**Table of calculated band gaps: crystals that contain nitrogen**

The table lists the band gaps of 12 crystals that contain nitrogen, calculated with LDA in GPAW 26.7.0. A relaxation with r2SCAN+D3(BJ) precedes these calculations and supplies the crystal structures. The mean atomic mass in the table follows from the formula and is not a calculated result. LDA usually gives band gaps below the measured values.

```
crystal  structure  band gap (eV)  mean atomic mass (u)
ZnGeN2       P-6m2          0.000                  41.5
GaB5PN5       P3m1          0.000                  18.7
B2AsN         Cmm2          0.427                  27.6
B2PN          P3m1          0.000                  16.7
GaN5O14        I-4          1.265                  18.2
AlB3PN3       Pmm2          1.444                  16.6
C8NCl4         P-1          1.107                  19.4
AlBN2         Pmm2          2.438                  16.5
AlB7N8       P-6m2          2.297                  13.4
H4C8N          P-1          1.378                   8.8
SiCN2       Pmn2_1          1.615                  17.0
W2N3      P6_3/mmc          0.000                  81.9
```

A larger band gap tends to go with a lower mean atomic mass in this table. The tendency does not hold between C8NCl4 and B2PN: the band gap is 1.107 eV for C8NCl4 and 0.000 eV for B2PN, but the mean atomic mass is 19.4 u for C8NCl4 and 16.7 u for B2PN, so C8NCl4 has the higher mean atomic mass. For the 3 crystals that contain aluminium, the mean band gap comes to 2.060 eV. The remaining crystals average 0.644 eV.